### On the Debye temperature and shear modulus of crystals that contain tin

The table below lists the Debye temperature and shear modulus of 19 crystals that contain tin, as calculated with PET-OMAD-S+D3(BJ) in UPET.

| crystal | structure | elastic Debye temperature (K) | shear modulus (GPa) |
|---|---|---|---|
| Si7SnC8 | Pm | 927.6 | 153.8 |
| Si7SnC8 | R3m | 921.7 | 151.8 |
| Ge5SnC6 | P31m | 654.5 | 131.8 |
| GeSn3O8 | R-3 | 592.6 | 112.8 |
| Ba2TiSnO6 | Fm-3m | 548.3 | 104.6 |
| BaSnO3 | cubic perovskite | 510.4 | 100.7 |
| GeSnO4 | Cmmm | 584.1 | 99.1 |
| GeSn5C6 | P31m | 484.9 | 89.7 |
| Zn2SiSnN4 | Pc | 547.5 | 83.2 |
| Mg4Si3SnN8 | P3m1 | 668.6 | 77.3 |
| Zn2GeSnN4 | Pc | 498.2 | 76.8 |
| Si3Ge2SnN8 | Pm | 576.7 | 72.4 |
| SiGe4SnN8 | Pm | 526.4 | 71.0 |
| Si2Ge3SnN8 | Pm | 544.5 | 69.8 |
| Ge5SnN8 | Pm | 477.3 | 62.1 |
| MgSnN2 | I-42d | 468.1 | 58.8 |
| Ge3Sn3N8 | P-6 | 427.8 | 56.1 |
| TiSnO4 | Cmmm | 469.1 | 55.8 |
| Cs2SnPbI6 | Pmc2_1 | 114.0 | 7.7 |

Crystals with a higher shear modulus tended to have a higher Debye temperature as well. Compared with Mg4Si3SnN8, Ba2TiSnO6 had a higher shear modulus, 104.6 GPa against 77.3 GPa, and yet a lower Debye temperature, 548.3 K against 668.6 K, contrary to the tendency.

The shear modulus ranged from 7.7 GPa for Cs2SnPbI6 to 153.8 GPa for Si7SnC8 (Pm). Averaged over the 4 crystals that contain carbon, the shear modulus was 131.8 GPa, and over the remaining ones 73.9 GPa.